The table below lists the maximum atomic spin moment and change in volume per atom of 17 point defects in crystals that contain nickel, calculated at the PBEsol level with the unnamed plane-wave code.

```
crystal,crystal structure,defect,max. spin moment of an atom (μB),change in volume (%)
MnNi3,Cu3Au type,"Ti-doped, cell of 32 atoms",3.14,0.701
ZnFe2Ni3,P4/mmm,16.7% Pt,2.66,4.744
GeNi2O4,spinel,"Pd-doped, cell of 28 atoms",1.56,2.314
Fe2Co3Ni3,P-4m2,"Mo-doped, cell of 32 atoms",2.72,0.738
Ni4CuAuSn2,R-3m,6.25% Fe,2.02,0.300
CrNiSe2,P-3m1,"S-doped, cell of 36 atoms",2.63,-0.623
MnNiF6,R-3,"Mg-doped, cell of 32 atoms",2.61,-1.168
MnFeNi6,Fm-3m,"Zn-doped, cell of 32 atoms",3.08,0.659
CdNi2O4,I4_1/a,"Li-doped, cell of 28 atoms",0.66,-3.185
ZrNi2Si2,I4/mmm,"Co-doped, cell of 25 atoms",0.13,-0.175
NbNiSi,half-Heusler,"Mn-doped, cell of 24 atoms",3.58,-0.827
FeNi3,Cu3Au type,25% Mo,3.01,2.386
NiS2O8,R3,"Cl-doped, cell of 33 atoms",0.75,5.336
NiCuO4,Imma,"Cr-doped, cell of 24 atoms",0.26,3.999
MnNiF4,Cmmm,"Ga-doped, cell of 24 atoms",4.11,2.335
LaNi5,P6/mmm,"Pd-doped, cell of 36 atoms",0.35,1.092
NiF2,rutile,"O-doped, −0.8% biaxial strain in the (001) plane, cell of 24 atoms",1.62,-0.715
```

Comparing the change in volume per atom with the maximum atomic spin moment, we find no clear trend in this table. With changes in volume per atom of 2.314 % and 2.335 %, Pd-doped GeNi2O4 and Ga-doped MnNiF4 are nearly alike in this respect, whereas their maximum atomic spin moments, 1.56 μB and 4.11 μB, are clearly not.